# Lattice parameter a and formation energy of crystals of space group Fm-3m that contain iridium, calculated values

Calculated lattice parameter a and formation energy of 8 crystals of space group Fm-3m that contain iridium are collected in the table. All values were obtained with r2SCAN in VASP 6.6.1.

```
crystal,a (Å),formation energy (eV/atom)
Cu3Ir,5.83,0.171
Ir7Sb,7.81,0.064
Ir7W,7.73,-0.142
HfFeIr6,7.77,-0.412
HfVIr6,7.76,-0.692
HfNbIr6,7.84,-0.800
HfTiIr6,7.80,-0.824
HfTaIr6,7.84,-0.831
```

Where the formation energy is higher, the lattice parameter a is usually smaller. The trend does not hold for Ir7Sb and HfVIr6. Although the formation energy of Ir7Sb is higher (0.064 eV/atom compared with -0.692 eV/atom), its lattice parameter a is larger, at 7.81 Å against 7.76 Å. Separating the 5 crystals that contain hafnium from the rest gives a mean lattice parameter a of 7.80 Å for this group and 7.12 Å for the remainder.